**Point defects in crystals that contain germanium, computed maximum gap near the Fermi level and maximum shift of a host atom**

This table holds maximum gap near the Fermi level and maximum shift of a host atom for 15 point defects in crystals that contain germanium, all calculated in Quantum ESPRESSO at the PBE level.

```
crystal	crystal structure	defect	max. gap near the Fermi level (eV)	max. shift of a host atom (Å)
Ga4GeO8	C2/m	O interstitial, cell of 27 atoms	1.46	0.93
Si3GeO8	Cmmm	F interstitial, cell of 25 atoms	1.92	0.78
HfGeO4	Cmmm	O interstitial, cell of 25 atoms	2.23	0.71
GeSe2	I-42d	O interstitial, cell of 25 atoms	1.48	0.65
PbGeO3	R3c	Ge vacancy, cell of 29 atoms	0.48	0.65
GeSn3O8	Immm	O vacancy (site 2 of 3), cell of 23 atoms	0.89	0.58
Si5Ge7N16	P1	N interstitial, cell of 29 atoms	1.37	0.50
SiGe3O8	C2	O vacancy (site 1 of 4), cell of 23 atoms	3.68	0.40
Ge3N4	P31c	Li interstitial, cell of 29 atoms	1.77	0.22
Zr2HfGeS8	P-42m	Zr vacancy, cell of 23 atoms	0.96	0.21
GeO2	P3_121	Cu interstitial, cell of 28 atoms	0.84	0.20
Si3Ge3N8	Pm	Ge vacancy (site 3 of 3), cell of 27 atoms	2.25	0.17
Si5GeN8	Pm	Si vacancy (site 4 of 5), cell of 27 atoms	3.11	0.17
SiGe	zinc blende	Si vacancy, cell of 31 atoms	0.20	0.12
Hf2TiGeO8	Cm	O vacancy (site 1 of 8), cell of 35 atoms	2.56	0.11
```

Sorting by maximum gap near the Fermi level gives no recognisable pattern in maximum shift of a host atom. Of all entries, the O vacancy in SiGe3O8 shows the largest maximum gap near the Fermi level (3.68 eV) and the Si vacancy in SiGe the smallest (0.20 eV).